## Calculated minimum direct gaps in crystals that contain zinc

Calculated minimum direct gaps are given here for 16 crystals that contain zinc. The method is LDA (VWN), and the program is FLEUR MaX-R8.1. The structures used here come from an earlier relaxation with PBE+D3(BJ). Mean atomic masses come from the chemical formula alone.

\begin{tabular}{lrr}
\hline
crystal & minimum direct gap (eV) & mean atomic mass (u) \\
\hline
ZnCdCl4 (C2/m) & 3.543 & 53.27 \\
ZnHgI4 (P-4m2) & 1.342 & 128.93 \\
ZnSe (wurtzite) & 1.105 & 72.18 \\
ZnO (P4\_2/mnm) & 0.725 & 40.69 \\
MgZnI4 (P2/m) & 2.221 & 99.55 \\
ZrZnI6 (R3) & 1.339 & 114.75 \\
ZnSnO2 (P4mm) & 1.794 & 54.02 \\
ZnSe (P4/nmm) & 1.369 & 72.18 \\
ZnO (zinc blende) & 0.618 & 40.69 \\
ZnSnO2 (P4/nmm) & 1.492 & 54.02 \\
ZnSe2 (Pa-3) & 0.849 & 74.44 \\
ZnO (wurtzite) & 0.704 & 40.69 \\
ZnSe (zinc blende) & 1.072 & 72.18 \\
ZnSnS2 (Cm) & 1.261 & 62.05 \\
MgZnO2 (Pmma) & 2.338 & 30.42 \\
ZnO (P6\_3/mmc) & 0.642 & 40.69 \\
\hline
\end{tabular}

Across this table, knowing the mean atomic mass of a crystal says little about its minimum direct gap. The minimum direct gap is largest for ZnCdCl4 (3.543 eV). It is smallest for ZnO (zinc blende) (0.618 eV).